A table of band gap, density and mean nearest-neighbour distance for crystals of space group P-4m2 that contain germanium

The values in the following table, the band gap, density and mean nearest-neighbour distance of 10 crystals of space group P-4m2 that contain germanium, were obtained from GFN1-xTB calculations in tblite 0.8.0. Only the mean atomic mass is not a calculated result. It is obtained from the formula.

```
crystal,mean atomic mass (u),band gap (eV),density (g/cm³),mean nearest-neighbour distance (Å)
GeSnC14,22.5,3.7,5.11,1.65
GeC3,27.2,3.2,5.23,1.72
GeSiC2,31.2,2.2,4.40,1.95
Si2GeC,35.2,0.0,3.58,2.13
Ge3C,57.5,0.0,5.22,2.23
Si5Ge6Sn,57.9,0.3,4.03,2.47
SiGe3,61.5,0.2,4.31,2.48
Si3Ge4Sn,61.7,0.3,4.24,2.48
TaSi5Ge6,63.1,0.0,4.59,2.44
TaSi3Ge4,69.5,0.0,5.12,2.43
```

A mean band gap of 0.4 eV belongs to the 7 crystals that contain silicon, and one of 2.3 eV to all the others. Crystals with a higher mean atomic mass tend to have a smaller band gap. One exception is Si3Ge4Sn, which has a higher mean atomic mass than Si2GeC (61.7 u against 35.2 u) but a larger band gap (0.3 eV against 0.0 eV). The same departure appears when SiGe3 is set against Ge3C, since SiGe3 has the higher mean atomic mass of the two (61.5 u versus 57.5 u) while its band gap is larger, at 0.2 eV as opposed to 0.0 eV.